## Results for crystals of four elements: degree of spin polarisation near the Fermi level and net spin moment per atom

The values in this table come from LDA+U calculations in GPAW 26.7.0 and cover the degree of spin polarisation near the Fermi level and net spin moment per atom of 10 crystals of four elements. The crystal structures come from a prior relaxation with PBE.

```
crystal	degree of spin polarisation (%)	net moment per atom (μB)
TlCuC2O6 (R-3)	60.7	0.04
LaLu2TiO6 (P3m1)	80.7	0.10
FeRuSb2O6 (R3)	90.5	0.40
LaCoSO2 (Pmm2)	45.3	0.42
TaFePb2Se6 (Fm-3m)	40.1	0.46
Li4FeCuO4 (P2/m)	31.4	0.48
LaCoTeO2 (Pmm2)	74.9	0.56
FeRuBi2O6 (R3)	67.8	0.59
LaTiFe2O6 (P3m1)	100.0	0.90
BaCr2Bi2O (P4/mmm)	2.9	1.08
```

We find no clear link between the degree of spin polarisation near the Fermi level and the net spin moment per atom in this set. Of all entries, LaTiFe2O6 reaches the highest degree of spin polarisation near the Fermi level (100.0 %), while BaCr2Bi2O shows the lowest (2.9 %).

These results do not establish that every crystal listed can be synthesised. Some are known only as calculated structures.